### Computed values for crystals that contain tin: minimum direct gaps

The following table gives calculated values for 12 crystals that contain tin: the minimum direct gaps, obtained with HSE06 in VASP. These calculations use structures that had already been relaxed with PBEsol. The mean atomic mass in the table is fixed by the formula of each crystal, so no calculation is needed for it.

```
crystal	mean atomic mass (u)	minimum direct gap (eV)
GeSnTe2 (R-3m)	111.63	0.4
Cs2GeSnBr3Cl3 (Pmmm)	80.32	0.4
SnPb6S7 (R-3)	113.31	0.6
SiSn (wurtzite)	73.40	0.8
MgCdSnO3 (P3m1)	50.57	1.1
Ba2SnPbO6 (I4/m)	69.66	1.5
Sn3N4 (P31c)	58.88	1.6
SnC (wurtzite)	65.36	1.9
Ge3SnO8 (C2/m)	38.72	3.1
ZrHf2SnO8 (Pm)	57.91	4.7
Mg4Si2GeSnO12 (P1)	26.84	4.7
CsRbSnF6 (P3m1)	50.12	7.8
```

As a tendency, a higher mean atomic mass goes with a smaller minimum direct gap. A few crystals may depart from it. Compare SnC with MgCdSnO3: the mean atomic mass is higher for SnC (65.36 u) than for MgCdSnO3 (50.57 u), while the minimum direct gap of SnC (1.9 eV) is larger than that of MgCdSnO3 (1.1 eV). This is an exception to the tendency. Sn3N4 and ZrHf2SnO8 have nearly the same mean atomic mass (58.88 u and 57.91 u), but clearly different values of minimum direct gap: 1.6 eV and 4.7 eV.